### Calculated distance to the site's neighbours, change in volume per atom and maximum gap near the Fermi level of point defects in crystals that contain gold

We calculated the distance to the site's neighbours, change in volume per atom and maximum gap near the Fermi level for 7 point defects in crystals that contain gold with r2SCAN in the unnamed plane-wave code, and the results are listed below.

| crystal | crystal structure | defect | mean distance to neighbours (Å) | change in volume (%) | max. gap near the Fermi level (eV) |
|---|---|---|---|---|---|
| Cs4Au6S5 | P31m | 12.5% Ba | 3.934 | -2.886 | 2.5 |
| La3Au3Bi4 | I-43d | Cd-doped, cell of 40 atoms | 3.123 | 0.799 | 0.5 |
| RbAu | CsCl type | Cd-doped, cell of 32 atoms | 3.712 | 0.993 | 0.5 |
| AuO | P2_1/c | S-doped, cell of 32 atoms | 2.262 | 2.329 | 0.3 |
| AuPS4 | I-4 | Cd-doped, cell of 24 atoms | 2.558 | 2.763 | 1.3 |
| ScAuSn | half-Heusler | 25% Y | 2.887 | 2.885 | 0.2 |
| AuPO4 | C2/c | 12.5% Se | 2.189 | 16.174 | 2.3 |

The distance to the site's neighbours and the change in volume per atom tend to move in opposite directions: where the distance to the site's neighbours is larger, the change in volume per atom is mostly smaller. ScAuSn with 25% Y and S-doped AuO go against this. With 2.887 Å, ScAuSn with 25% Y has the larger distance to the site's neighbours (for S-doped AuO it is 2.262 Å), but the change in volume per atom of ScAuSn with 25% Y, 2.885 %, is larger than that of S-doped AuO, 2.329 %. The distance to the site's neighbours runs from 2.189 Å for AuPO4 with 12.5% Se up to 3.934 Å for Cs4Au6S5 with 12.5% Ba.